### Point defects in crystals that contain arsenic, change in volume per atom, substitution energy and distance to the site's neighbours from calculation

Calculations with MACE-MPA-0 in MACE 0.3.16 give the change in volume per atom, substitution energy and distance to the site's neighbours of the 10 point defects in crystals that contain arsenic shown in the table.

```
crystal     crystal structure                                                                defect  change in volume (%)  substitution energy (eV)  mean distance to neighbours (Å)
AlIn2SbAs2               P3m1  Te-doped, −1.6% biaxial strain in the (0001) plane, cell of 24 atoms                 0.404                    -0.512                           2.8763
In5As4P                   R3m                                            Se-doped, cell of 30 atoms                 0.448                    -0.202                           2.7834
InAs                rock salt                                            Cd-doped, cell of 32 atoms                -0.110                     0.313                           2.8604
Ga6Sb2AsP3                 C2                                            In-doped, cell of 36 atoms                 1.383                     0.427                           2.6685
Al6Sb3AsP2               Pmm2                                            Cd-doped, cell of 48 atoms                 0.700                     0.533                           2.7778
LiZnFe2As2               P4mm                                            Ni-doped, cell of 24 atoms                -1.457                     0.927                           2.6669
GaInAsP                  P3m1                                            Ge-doped, cell of 36 atoms                 0.153                     0.984                           2.5309
AlIn5As4P2                 Pm                                            Si-doped, cell of 24 atoms                -0.230                     1.278                           2.5506
Al3In3As5P               P3m1                                            Ge-doped, cell of 36 atoms                 0.405                     1.327                           2.5684
BAs                  wurtzite    Sn-doped, −2% biaxial strain in the (0001) plane, cell of 36 atoms                 0.747                     1.815                           2.2117
```

Among these crystals the substitution energy is highest for Sn-doped BAs (1.815 eV) and lowest for Te-doped AlIn2SbAs2 (-0.512 eV). Crystals with a higher substitution energy generally have a smaller distance to the site's neighbours. The tendency does not hold for Ge-doped Al3In3As5P and Ge-doped GaInAsP: the substitution energy of Ge-doped Al3In3As5P is higher (1.327 eV against 0.984 eV), while its distance to the site's neighbours is larger (2.5684 Å against 2.5309 Å). The mean substitution energy is 0.149 eV for the 3 crystals that contain antimony and 0.920 eV for the remainder. Defect energies are for neutral defects, with atoms exchanged with the pure elements.